The table lists band gaps for 8 crystals of four elements, calculated at the revPBE+D3(BJ) level with VASP. Structures used here come from an earlier relaxation with PBE. The mean atomic mass is not a calculated result but follows from the formula.

```
crystal      structure  band gap (eV)  mean atomic mass (u)
KBa4Sb3O        I4/mcm            1.1                107.74
Al2GaBN4            Pm            3.2                 23.82
In2Cd3GeO8          Cm            0.4                 54.82
Cs2TlBiBr6       Fm-3m            1.8                115.86
AlGaCu2O4        P-3m1            1.2                 35.97
GaIn4Bi3As2      I-4m2            0.0                130.58
NaLiAl2O4           Pc            4.2                 18.49
GaIn4Sb3As2      I-4m2            0.0                104.41
```

The 3 crystals that contain aluminium have a mean band gap of 2.9 eV, the others one of 0.7 eV. Crystals with a higher mean atomic mass mostly have a smaller band gap, though not without exception. Compare Cs2TlBiBr6 with In2Cd3GeO8: the mean atomic mass is 115.86 u against 54.82 u, while the band gap is 1.8 eV against 0.4 eV, so the band gap of Cs2TlBiBr6 is larger despite its higher mean atomic mass.